Films that contain nickel: mean nearest-neighbour distance and surface energy

Listed here are 21 films that contain nickel together with their mean nearest-neighbour distance and surface energy, each obtained from a PET-OMat-S calculation in UPET 0.3.1.

| crystal | crystal structure | film | mean nearest-neighbour distance (Å) | surface energy (J/m²) |
|---|---|---|---|---|
| Fe3Co2Ni(010) | Cmmm | 5.8 Å | 2.427 | 2.38 |
| NiIrGe2(100) | Pmn2_1 | 7.3 Å | 2.408 | 1.44 |
| ScNi2Si2(100) | I4/mmm | 5.7 Å | 2.341 | 1.80 |
| LaNiSi(100) | I4_1md | 10.5 Å | 2.554 | 1.14 |
| FeNiSi2(100) | P2_1 | 13.4 Å | 2.308 | 1.56 |
| Ni2SiGe(010) | Pmc2_1 | 11.3 Å | 2.305 | 1.79 |
| Al6NiRu(11-20) | P-6m2 | 4.2 Å | 2.479 | 1.26 |
| LaNi2As2(100) | P4/nmm | 8.5 Å | 2.484 | 0.88 |
| NiPt(11-20) | R-3m | 8.0 Å | 2.605 | 2.28 |
| NbNi3(100) | Pmmn | 4.2 Å | 2.473 | 2.17 |
| Ni2P(10-10) | P-62m | 15.1 Å | 2.227 | 1.27 |
| Ni5Pt(110) | Pmmm | 6.3 Å | 2.477 | 1.87 |
| TiNiO3(0001) | R-3 | 18.1 Å | 1.890 | 1.74 |
| NiGe(010) | Pmmn | 5.0 Å | 2.384 | 1.09 |
| Fe2Ni(100) | C2/m | 6.1 Å | 2.466 | 2.05 |
| NiPt5Si3(010) | Amm2 | 16.9 Å | 2.402 | 1.42 |
| Ni2PdSb4(001) | C2/m | 5.3 Å | 2.614 | 0.28 |
| YNi2Si2(100) | I4/mmm | 5.9 Å | 2.378 | 1.67 |
| Nb2Al3Ni(10-10) | P6_3/mmc | 4.4 Å | 2.539 | 1.91 |
| Fe5Co4Ni(110) | P4/mmm | 5.9 Å | 2.409 | 2.21 |
| KMgNiIO6(11-20) | P312 | 5.2 Å | 2.005 | 0.98 |

For the crystals listed, the mean nearest-neighbour distance and the surface energy appear to be unrelated in any clear way. Of all entries, TiNiO3(0001) has the smallest mean nearest-neighbour distance at 1.890 Å, and Ni2PdSb4(001) the largest at 2.614 Å. Although their mean nearest-neighbour distances are close (2.484 Å for LaNi2As2(100), 2.466 Å for Fe2Ni(100)), the surface energies of LaNi2As2(100) and Fe2Ni(100) differ clearly: 0.88 J/m² against 2.05 J/m².